# Crystals that contain rhodium: density, density of states near the Fermi level and volume per atom

Calculations with r2SCAN in GPAW were carried out for 9 crystals that contain rhodium. The table gives the resulting density, density of states near the Fermi level and volume per atom. The mean atomic mass listed in the table is not a calculated result. It follows directly from the chemical formula.

```
crystal      structure  density (g/cm³)  DOS within 0.2 eV of the Fermi level (states/eV per atom)  mean atomic mass (u)  volume per atom (Å³)
PtRhW6          P4/mmm             18.7                                                       0.83                   175                15.554
Nb6PtRh         P4/mmm             10.3                                                       0.92                   107                17.202
RhGe              Pnma              9.6                                                       0.46                    88                15.183
LaRh3B2         P6/mmm              9.4                                                       0.50                    78                13.768
Rh2P      antifluorite              9.3                                                       0.31                    79                14.117
LaRh2As2        P4/nmm              8.8                                                       0.65                    99                18.737
LaRh2B2C        I4/mmm              8.0                                                       0.34                    63                13.038
Al5CoRh4          P4/m              7.7                                                       0.28                    61                12.985
YRh2Si2         I4/mmm              7.1                                                       0.42                    70                16.354
```

A higher mean atomic mass generally goes together with a higher density in this table. LaRh2As2 and LaRh3B2 run against this tendency. LaRh2As2 has the higher mean atomic mass of the two (99 u against 78 u), yet its density is lower (8.8 g/cm³ against 9.4 g/cm³). The volume per atom of LaRh2As2 is 18.737 Å³, whereas that of LaRh3B2 is 13.768 Å³. This difference accounts for LaRh2As2 being the less dense crystal, even though its atoms are heavier. Of the crystals in the table, PtRhW6 has the highest density (18.7 g/cm³) and YRh2Si2 the lowest (7.1 g/cm³).